**Point defects in crystals that contain oxygen: calculated defect formation energy and maximum gap near the Fermi level**

The defect formation energy and maximum gap near the Fermi level shown here for 17 point defects in crystals that contain oxygen were not measured but calculated, with PBE as implemented in SIESTA.

```
crystal    crystal structure                                                                               defect  defect formation energy (eV)  max. gap near the Fermi level (eV)
SiO2                  Pna2_1                                            O vacancy (site 2 of 2), cell of 23 atoms                           1.0                               5.815
Mg2SiGeO6                 R3                                                  Si-on-Ge antisite, cell of 40 atoms                          −3.2                               4.383
YTaO4                   P2/c                                                   Y-on-Ta antisite, cell of 24 atoms                           4.0                               4.071
P2O5                    Fdd2                                            O vacancy (site 2 of 3), cell of 41 atoms                           1.5                               3.578
ZrHfSi2O8              I-4m2                                           Si vacancy (site 2 of 2), cell of 35 atoms                          14.2                               3.554
La3YO6                  P3m1                                            O vacancy (site 5 of 6), cell of 29 atoms                           6.5                               2.895
MgZnO2                  Cmmm                                                         Mg vacancy, cell of 31 atoms                           8.3                               1.964
HfSn3O8                 Cmmm                                    Hf-on-Sn antisite (site 1 of 2), cell of 24 atoms                          −6.0                               1.822
TiSn3O8                 Cmmm                                           Sn vacancy (site 2 of 2), cell of 23 atoms                           9.7                               1.713
TaNbO5                    Pm                                                  Nb-on-Ta antisite, cell of 28 atoms                           0.7                               1.644
ZrHfCd2O6                 R3                                    Zr-on-Cd antisite (site 2 of 2), cell of 30 atoms                          −3.2                               1.597
LiAgO                  P-42m                                  O vacancy (next to 2 Ag and 2 Li), cell of 23 atoms                           2.6                               1.343
InHO2                 Pmn2_1                                                          H vacancy, cell of 31 atoms                           2.8                               0.839
GaAgO2              P6_3/mmc                                                    Ga interstitial, cell of 33 atoms                           2.1                               0.678
Al2CuAgO4              P-6m2                                                     O interstitial, cell of 33 atoms                           0.8                               0.419
Cu2O                    Cmme  Cu vacancy (site 1 of 2), +2.4% biaxial strain in the (110) plane, cell of 23 atoms                           0.1                               0.413
ZnCdO2                    Cm                                    Cd-on-Zn antisite (site 2 of 3), cell of 36 atoms                           0.9                               0.218
```

Among these crystals, the Cd-on-Zn antisite in ZnCdO2 had the smallest maximum gap near the Fermi level (0.218 eV) and the O vacancy in SiO2 the largest (5.815 eV). Ordering the crystals by maximum gap near the Fermi level did not bring their defect formation energy into any evident pattern.

The crystals the O vacancy in P2O5 and the Si vacancy in ZrHfSi2O8 had nearly the same maximum gap near the Fermi level (3.578 eV and 3.554 eV) but clearly different values of defect formation energy (1.5 eV and 14.2 eV). Among the crystals in the table, 3 contain silicon. Their mean maximum gap near the Fermi level was 4.584 eV, while that of the others was 1.657 eV. Defect energies were computed for the neutral state, taking the pure elements as the reference for atoms added or removed.